## The band gap, electron affinity and ionisation energy of films with (001) faces

Below are 9 films with (001) faces. For each, the band gap, electron affinity and ionisation energy were calculated. The calculations used PBE+D3 in VASP. The geometries were not relaxed in these runs. They had been relaxed with PBEsol before.

\begin{tabular}{lrrrrr}
\hline
crystal & crystal structure & film & band gap (eV) & electron affinity (eV) & ionisation energy (eV) \\
\hline
SiO2(001) & P4\_12\_12 & 5.3 Å & 3.373 & 4.395 & 7.8 \\
Al2O3(001) & C2/m & 21.9 Å & 2.850 & 3.721 & 6.6 \\
K4NaCl5(001) & I4/m & 12.3 Å & 5.013 & 1.235 & 6.2 \\
TeO2(001) & P4\_32\_12 & 7.4 Å & 3.466 & 2.705 & 6.2 \\
SnS2(001) & Fd-3m & 10.4 Å & 0.926 & 5.034 & 6.0 \\
Mg2Cd3O5(001) & – & 12 Å, Mg at the surface & 0.592 & 4.321 & 4.9 \\
SiGe7(001) & C2/m & 8.0 Å, H-capped & 1.118 & 3.364 & 4.5 \\
Ba2PbO4(001) & I4/mmm & 6.6 Å & 1.636 & 2.138 & 3.8 \\
Sr2Cd3O5(001) & – & 12 Å, Sr at the surface & 0.681 & 2.269 & 3.0 \\
\hline
\end{tabular}

In most pairs of crystals, the one with the higher ionisation energy also has the larger band gap. SiO2(001) is an exception. Its ionisation energy is higher than that of K4NaCl5(001), 7.8 eV against 6.2 eV. Yet its band gap is smaller, 3.373 eV against 5.013 eV.